Summary of band gaps for crystals that contain oxygen

Using Elk with PBEsol, we calculated the band gaps of 14 crystals that contain oxygen. The table summarizes the values. The crystal structures had been relaxed with r2SCAN before these calculations were run. The mean atomic mass in the table is not a result of the calculations. It follows directly from the formula.

\begin{tabular}{lrr}
\hline
crystal & band gap (eV) & mean atomic mass (u) \\
\hline
MgHf2ZnO6 (R3) & 4.175 & 54.3 \\
ZrSnO4 (I4\_1/a) & 3.240 & 45.7 \\
CoO (rock salt) & 0.000 & 37.5 \\
Y3InO (Pm-3m) & 0.000 & 79.5 \\
MgHfO3 (R3c) & 5.184 & 50.2 \\
Zr3HfO8 (Cmmm) & 3.280 & 48.3 \\
ZnO (rock salt) & 0.845 & 40.7 \\
ZnCdO2 (P-6m2) & 0.000 & 52.4 \\
CdO (rock salt) & 0.000 & 64.2 \\
HfTiPb2O6 (Fm-3m) & 2.383 & 73.7 \\
SrZn2O3 (Immm) & 1.277 & 44.4 \\
CuO (rock salt) & 0.000 & 39.8 \\
ZrO2 (P2\_1/c) & 3.578 & 41.1 \\
ZrSO (P4/nmm) & 0.708 & 46.4 \\
\hline
\end{tabular}

ZrSnO4 and ZrSO have nearly the same mean atomic mass (45.7 u and 46.4 u), yet their values of band gap differ clearly: 3.240 eV and 0.708 eV. There is no clear connection between the mean atomic mass and the band gap of these crystals. Taking the 4 crystals that contain hafnium as one group, their mean band gap is 3.756 eV. The remaining crystals have a mean of 0.965 eV.